Calculated density, density of states near the Fermi level, mean nearest-neighbour distance and band gap are given for 9 crystals of four elements. The calculations used r2SCAN and were run in VASP.

| crystal | density (g/cm³) | DOS within 0.2 eV of the Fermi level (states/eV per atom) | mean nearest-neighbour distance (Å) | band gap (eV) |
|---|---|---|---|---|
| TaWMo2C4 (P3m1) | 11.76 | 0.33 | 2.199 | 0.00 |
| LuYMgOs (F-43m) | 9.35 | 0.58 | 3.022 | 0.00 |
| MgHg2Se2S (P3m1) | 7.77 | 0.35 | 2.759 | 0.00 |
| Rb2ZnCuCl6 (P-3m1) | 3.37 | 0.44 | 2.650 | 0.00 |
| TiTa2VSi4 (Pmm2) | 7.99 | 0.40 | 2.583 | 0.00 |
| Sr2HfRuO6 (C2/m) | 7.11 | 0.27 | 2.111 | 0.00 |
| ZnGa2GeO6 (P-6m2) | 5.73 | 0.06 | 1.877 | 0.00 |
| HfTa3Si2Ge2 (Pm) | 11.79 | 0.50 | 2.567 | 0.00 |
| TaWSi2Ge2 (C2) | 10.45 | 0.35 | 2.543 | 0.00 |

The density of states near the Fermi level and the mean nearest-neighbour distance broadly rise together: a higher density of states near the Fermi level usually comes with a larger mean nearest-neighbour distance. HfTa3Si2Ge2 and MgHg2Se2S do not follow this tendency. HfTa3Si2Ge2 has the higher density of states near the Fermi level (0.50 states/eV per atom against 0.35 states/eV per atom), but its mean nearest-neighbour distance (2.567 Å) is smaller than that of MgHg2Se2S (2.759 Å).